# Computed minimum direct gaps in crystals of space group I-4

We calculated the minimum direct gaps of 11 crystals of space group I-4 with HSE06@PBE in GPAW and give the results in the table. These values rest on structures relaxed earlier with PBEsol. The mean atomic mass is read off the formula, so it does not depend on the calculations.

```
crystal     minimum direct gap (eV)  mean atomic mass (u)
AlInAg2Se4                     1.47                 84.18
LiIn2AgSe4                     1.69                 82.54
GaInAg2S4                      1.75                 66.07
ZnAl2Se4                       3.22                 62.18
BiAsO4                         4.69                 57.98
MgCdGe2P4                      2.13                 50.73
AlGaIn2N4                      2.04                 47.80
ZnGa2S4                        3.53                 47.58
Y2WSiO8                        4.88                 43.14
AlAsO4                         6.38                 27.65
Li3InH8N4                      2.08                 12.48
```

Of the crystals in the table, AlAsO4 has the largest minimum direct gap, 6.38 eV, and AlInAg2Se4 the smallest, 1.47 eV. As a tendency, the crystals with the larger minimum direct gaps are those with the lower mean atomic masses, with some exceptions. BiAsO4 and Li3InH8N4 go the other way. Although the minimum direct gap of BiAsO4 is larger (4.69 eV versus 2.08 eV), its mean atomic mass of 57.98 u is higher than the 12.48 u found for Li3InH8N4. Split by whether they contain oxygen, the crystals give mean minimum direct gaps of 5.32 eV (the 3 that do) and 2.24 eV (the rest). For AlGaIn2N4 the minimum direct gap is 2.04 eV and the mean atomic mass 47.80 u. For Li3InH8N4 the minimum direct gap is about the same, 2.08 eV, but the mean atomic mass is 12.48 u.